Data set: crystals of two elements and their density of states near the Fermi level and Fermi velocity

The density of states near the Fermi level and Fermi velocity of 17 crystals of two elements are given below. These values come from calculations with LDA in SIESTA. Before these calculations, all structures had been relaxed with PBE. The mean atomic mass is not a calculated result. It follows directly from the chemical formula.

```
crystal             mean atomic mass (u)  DOS within 0.2 eV of the Fermi level (states/eV per atom)  mean Fermi velocity (×10⁵ m/s)
NbC (P6_3/mmc)                        52                                                      0.464                            5.81
Fe2Ni (CdI2 type)                     57                                                      1.039                            2.86
MoP (WC type)                         63                                                      0.399                            6.14
Nb2C (CdI2 type)                      66                                                      0.494                            2.93
TiMo (Cmmm)                           72                                                      1.206                            4.46
Cu3Rh (R-3m)                          73                                                      0.690                            4.16
CuRh (WC type)                        83                                                      1.514                            2.56
CoMo2 (fluorite)                      84                                                      1.361                            3.22
Ni3Pt (Cu3Au type)                    93                                                      1.755                            2.18
VAg3 (Cu3Au type)                     94                                                      0.740                            3.31
Cu3Ir (R-3m)                          96                                                      0.588                            4.73
NiTe2 (CdI2 type)                    105                                                      0.565                            5.51
HfP (rock salt)                      105                                                      0.416                            8.82
PdTe2 (CdI2 type)                    121                                                      0.499                            6.17
TaMo (Cmmm)                          138                                                      0.705                            6.66
SnPb (I-4m2)                         163                                                      0.583                           11.57
TaW3 (R-3m)                          183                                                      0.362                            7.66
```

There is a general trend between the Fermi velocity and the density of states near the Fermi level. It is not strict, but a higher Fermi velocity mostly means a lower density of states near the Fermi level. An exception to the trend: TaMo has a higher Fermi velocity than Nb2C (6.66 ×10⁵ m/s against 2.93 ×10⁵ m/s), but a higher density of states near the Fermi level (0.705 states/eV per atom against 0.494 states/eV per atom). The highest density of states near the Fermi level in the table belongs to Ni3Pt, at 1.755 states/eV per atom. The lowest belongs to TaW3, at 0.362 states/eV per atom. We now average the density of states near the Fermi level over two groups. For the 3 crystals that contain nickel, the mean is 1.120 states/eV per atom. For all others it is 0.716 states/eV per atom.